We report the work function and density of states near the Fermi level of 11 films that contain palladium. Each value was calculated with PW91, as implemented in SIESTA 5.4.2. The geometries entering these calculations had been relaxed with PBE.

```
crystal,crystal structure,film,work function (eV),DOS within 0.2 eV of the Fermi level (states/eV per atom)
Na4PdPtAs4(100),C2/m,13.6 Å,2.2,0.1
PdBi2(010),C2/m,6.5 Å,4.1,0.5
Co4Pd(010),Immm,7.1 Å,4.4,1.2
NiPdGe2(100),Pmn2_1,7.1 Å,4.4,0.5
NiPd(11-20),R-3m,8.1 Å,4.4,1.7
CoPd(001),Fd-3m,7.5 Å,4.6,1.3
FeCoPd2(110),Pmmm,8.8 Å,4.7,1.0
Cu3Pd(111),Cu3Au type,8.6 Å,4.8,0.3
PdSi(100),Pnma,11.2 Å,4.8,0.4
PdPtSi(100),I-4m2,8.2 Å,5.0,0.4
CoPdO2(10-10),R-3m,5.0 Å,5.7,0.8
```

The density of states near the Fermi level spans from 0.1 states/eV per atom for Na4PdPtAs4(100) to 1.7 states/eV per atom for NiPd(11-20). The density of states near the Fermi level and the work function show no clear relation in this set. The mean density of states near the Fermi level is 1.1 states/eV per atom among the 4 crystals that contain cobalt and 0.6 states/eV per atom among the rest.